Calculated lattice parameter a and density for crystals of space group P3m1 that contain sulfur

The table lists lattice parameter a and density for 16 crystals of space group P3m1 that contain sulfur. I calculated every value with LDA, running SIESTA 5.4.2.

| crystal | a (Å) | density (g/cm³) |
|---|---|---|
| Hg6SeS5 | 4.1482 | 7.892 |
| CdHg2S3 | 4.1278 | 6.800 |
| Cd6SeS5 | 4.1112 | 5.146 |
| Zn2CdSe2S | 4.0104 | 5.257 |
| Ga4Tl4Se5S3 | 3.8463 | 6.487 |
| Zn6SeS5 | 3.8007 | 4.489 |
| Li4Ga4Se5S3 | 3.7470 | 4.108 |
| ZrSnTeS3 | 3.7016 | 5.123 |
| Ga4Se3S | 3.6883 | 4.974 |
| Zr2Se3S | 3.6869 | 5.415 |
| Ge2Se3S | 3.5632 | 5.419 |
| Mo4Te5SeS2 | 3.3800 | 7.386 |
| SiSeS | 3.3650 | 4.050 |
| TaWSe2S2 | 3.2663 | 8.687 |
| TiWSeS3 | 3.2316 | 6.320 |
| ReMoSeS3 | 3.1831 | 7.250 |

The largest lattice parameter a belongs to Hg6SeS5 (4.1482 Å), while ReMoSeS3 has the smallest (3.1831 Å). Between the lattice parameter a and the density there is no clear connection in these results. With one element moving down its group, as in Zn6SeS5 3.8007 Å, Cd6SeS5 4.1112 Å, Hg6SeS5 4.1482 Å, the lattice parameter a rises throughout.